### Calculated maximum gap near the Fermi level and maximum atomic spin moment of point defects in crystals that contain lithium

The table below lists the maximum gap near the Fermi level and maximum atomic spin moment of 14 point defects in crystals that contain lithium. All values were calculated with HSE06@PBE in GPAW 26.7.0. These calculations were performed on structures relaxed in advance with PBE.

```
crystal      crystal structure                                                                     defect  max. gap near the Fermi level (eV)  max. spin moment of an atom (μB)
LiBiF6                     R-3                                          Li interstitial, cell of 33 atoms                               5.502                               0.2
NaLiNb2O6                   R3                                          Li interstitial, cell of 41 atoms                               4.945                               0.4
LiPF6                      R-3  Li interstitial, +3% biaxial strain in the (0001) plane, cell of 33 atoms                               4.910                               0.3
CsLiH4SO5                   Cm                                  H vacancy (site 2 of 3), cell of 23 atoms                               4.588                               0.2
Li4BrCl3                  Cmmm                                                  S-doped, cell of 32 atoms                               4.521                               0.4
LiF                     I4/mmm        Hg-doped, +0.5% biaxial strain in the (001) plane, cell of 32 atoms                               4.046                               0.4
LiTaO3                     R-3                                                                    12.5% W                               4.029                               0.6
NaLi7O4                  P-43m                                                 Cd-doped, cell of 48 atoms                               3.807                               0.1
Li16Nb2N8O                 R-3                                                  S-doped, cell of 27 atoms                               3.114                               0.3
Cs2LiCl3                  Cmcm                                                 Se-doped, cell of 24 atoms                               3.065                               0.4
Li2MgPbP2O8                P-3                                                                    12.5% N                               2.544                               0.3
LiSiNO                  Pca2_1                                                N vacancy, cell of 31 atoms                               2.302                               0.2
LiTaNbAgO6                  C2                                          Nb interstitial, cell of 31 atoms                               2.097                               0.4
LiGaS2                   I-42d                                                 As-doped, cell of 32 atoms                               1.687                               0.3
```

- The maximum gap near the Fermi level ranged from 1.687 eV for As-doped LiGaS2 to 5.502 eV for the Li interstitial in LiBiF6.
- The values in the table gave no indication that the maximum gap near the Fermi level depended on the maximum atomic spin moment in a systematic way.
- A mean maximum gap near the Fermi level of 4.819 eV was found for the 3 crystals that contain fluorine, and one of 3.336 eV for the rest.